Below are the calculated volume per atom and density of 18 crystals of space group P3m1. All values were obtained with PBE in the unnamed code.

| crystal | volume per atom (Å³) | density (g/cm³) |
|---|---|---|
| Tl3ICl2 | 37.80 | 5.9 |
| MgCd2Te3 | 35.65 | 4.9 |
| BeTe2 | 29.42 | 5.0 |
| Si3Sb2Te | 27.88 | 4.5 |
| Cd5HgS6 | 26.18 | 5.0 |
| Sn2PbO2 | 22.99 | 6.9 |
| WCl | 21.69 | 8.4 |
| Mg3Sn3N | 21.29 | 4.9 |
| Al3BAs4 | 21.14 | 3.8 |
| Zn9BeCd2S12 | 20.51 | 4.1 |
| LaBe2 | 20.32 | 4.3 |
| Zn5BiO | 17.32 | 7.6 |
| Ga3AsN2 | 15.27 | 5.7 |
| V | 13.85 | 6.1 |
| Fe5Pt | 12.13 | 10.8 |
| TaZnAl2N4 | 11.93 | 6.2 |
| SiC | 10.50 | 3.2 |
| PdRu2B4 | 9.95 | 8.4 |

Of the crystals listed, Fe5Pt has the highest density (10.8 g/cm³) and SiC the lowest density (3.2 g/cm³). Within this set, the density does not follow the volume per atom in any clear way. Density equals the mean atomic mass divided by the volume per atom. With the mass in u and the volume in Å³, multiplying by 1.6605 gives the density in g/cm³.